Here we look at 10 point defects in crystals that contain oxygen. Their maximum gap near the Fermi level, change in volume per atom and distance to the site's neighbours were calculated with r2SCAN, using VASP, and are collected in the table.

| crystal | crystal structure | defect | max. gap near the Fermi level (eV) | change in volume (%) | mean distance to neighbours (Å) |
|---|---|---|---|---|---|
| LaVO4 | I4_1/amd | 4.17% N | 1.5 | 0.58 | 1.780 |
| CaMoO4 | I4_1/a | 12.5% N | 1.8 | 1.63 | 1.840 |
| Cu2PbO2 | C2/c | 25% Zn | 0.5 | 1.07 | 1.933 |
| MgCr2O4 | spinel | 25% Mn | 0.3 | 0.73 | 2.027 |
| SrTiO3 | cubic perovskite | Hf-doped, cell of 35 atoms | 2.4 | 2.19 | 2.037 |
| ZrGeO4 | I4_1/a | Hf-doped, cell of 24 atoms | 4.6 | -0.59 | 2.189 |
| Ta2O5 | Cmmm | 10% Cl | 3.1 | 7.22 | 2.409 |
| CuBiSeO | P4/nmm | As-doped, cell of 32 atoms | 0.4 | 0.40 | 2.430 |
| PbTiO3 | P4mm | 25% In | 0.8 | 0.89 | 2.589 |
| Ba2TaGaO6 | Fm-3m | In-doped, cell of 40 atoms | 2.5 | -0.91 | 2.824 |

If we sort the crystals by distance to the site's neighbours, the maximum gap near the Fermi level goes up and down without a clear pattern.